The table below lists the lattice parameter b, band gap, mean nearest-neighbour distance and lattice parameter c of 8 crystals of space group P2/m that contain bromine, all calculated with PBEsol in GPAW 26.7.0.

```
crystal,b (Å),band gap (eV),mean nearest-neighbour distance (Å),c (Å)
MnGaSe2Br,3.64,0.000,2.55,7.99
SnPbPBr,4.17,0.000,2.90,7.70
Sn2Pb2P2BrCl,4.16,0.000,2.89,7.61
MgAgHBr2,3.82,2.191,2.38,7.50
NaMgHBr2,3.76,3.507,2.47,7.44
LiMgHBr2,3.70,3.579,2.33,7.43
MgCuHBr2,3.70,1.389,2.25,7.27
VCuBr2F,3.60,0.000,2.30,7.10
```

Among these crystals, the largest lattice parameter c belongs to MnGaSe2Br (7.99 Å) and the smallest lattice parameter c to VCuBr2F (7.10 Å). In most cases, a crystal with a larger mean nearest-neighbour distance also has a larger lattice parameter c. For SnPbPBr and MnGaSe2Br the tendency does not hold. With 2.90 Å, the mean nearest-neighbour distance of SnPbPBr is larger than the 2.55 Å of MnGaSe2Br, yet its lattice parameter c, 7.70 Å, is smaller than 7.99 Å.

As a rule, the band gaps obtained with PBEsol are smaller than measured band gaps.